We used the unnamed code with r2SCAN to calculate the net spin moments per atom of 10 crystals that contain nickel, and the table summarizes what came out. All structures were relaxed with PBE before these calculations. The mean atomic mass listed in the table is taken from the formula rather than from the calculations.

| crystal | net moment per atom (μB) | mean atomic mass (u) |
|---|---|---|
| NiPt3 (Cu3Au type) | 0.0 | 160.98 |
| Co3Ni2Pd2 (I4mm) | 1.1 | 72.43 |
| FeCoNiPd (R3m) | 1.5 | 69.97 |
| NiAgO2 (Cmcm) | 0.0 | 49.64 |
| ZnCoNiO4 (Imma) | 0.1 | 35.29 |
| Fe6Co4NiPt (C2/m) | 2.2 | 68.71 |
| Fe2Co3Ni2 (I4mm) | 1.8 | 57.98 |
| Fe2CoNi3Pt2 (C2/m) | 1.4 | 92.11 |
| Co3Ni2Pd2 (R3m) | 1.1 | 72.43 |
| Ni2O3 (R-3c) | 0.4 | 33.08 |

For the 4 crystals that contain iron, the mean net spin moment per atom comes to 1.7 μB, and for the rest it comes to 0.5 μB. Across this set, knowing the mean atomic mass of a crystal says little about its net spin moment per atom.